## Crystals of space group P4/nmm that contain fluorine: lattice parameter c and minimum direct gap

Calculations with rev-vdW-DF2 in CP2K supply the lattice parameter c and minimum direct gap of the 8 crystals of space group P4/nmm that contain fluorine shown below.

```
crystal  c (Å)  minimum direct gap (eV)
BaCdAsF   9.62                    1.018
SrCuTeF   9.15                    1.478
PbIF      9.00                    1.794
BaIF      7.97                    3.942
BaGeF4   10.38                    4.009
SrIF      8.85                    4.243
SrBrF     7.34                    4.999
SrClF     6.96                    5.919
```

The minimum direct gap ranges from 1.018 eV for BaCdAsF to 5.919 eV for SrClF. Taken as a whole, the table shows a smaller minimum direct gap for crystals whose lattice parameter c is larger. An exception is found in BaGeF4 and SrCuTeF. The lattice parameter c of BaGeF4 is larger (10.38 Å against 9.15 Å), but its minimum direct gap, at 4.009 eV, is larger than that of SrCuTeF, at 1.478 eV.